The table covers 9 crystals that contain barium. Each row gives band gap and effective electron mass as calculated with revPBE, using SIESTA 5.4.2. The structures come from an earlier relaxation with PBE, not with the method used here.

```
crystal,band gap (eV),electron mass (mₑ)
Ba2SrHf3O9 (P4/mmm),3.599,0.478
Ba2TaGaO6 (P4/mmm),1.216,0.434
Ba2ZrTiO6 (P4/mmm),2.191,0.629
Ba2Ta2O7 (Fd-3m),0.898,0.800
Ba2TaInO6 (P4/mmm),0.950,0.458
BaCaTiSnO6 (I-4),2.632,0.634
BaHfSO2 (P4mm),2.820,0.571
Ba2TiSnO6 (Pmm2),1.545,0.344
Ba2ScTaO6 (P4/mmm),1.090,0.451
```

The band gap is largest for Ba2SrHf3O9, at 3.599 eV, and smallest for Ba2Ta2O7, at 0.898 eV. I see no clear relation between the effective electron mass and the band gap in this table. Averaged over the crystals that contain tantalum, 4 in all, the band gap is 1.038 eV. For the rest it is 2.557 eV.

Keep in mind that revPBE tends to give smaller band gaps than measurements do.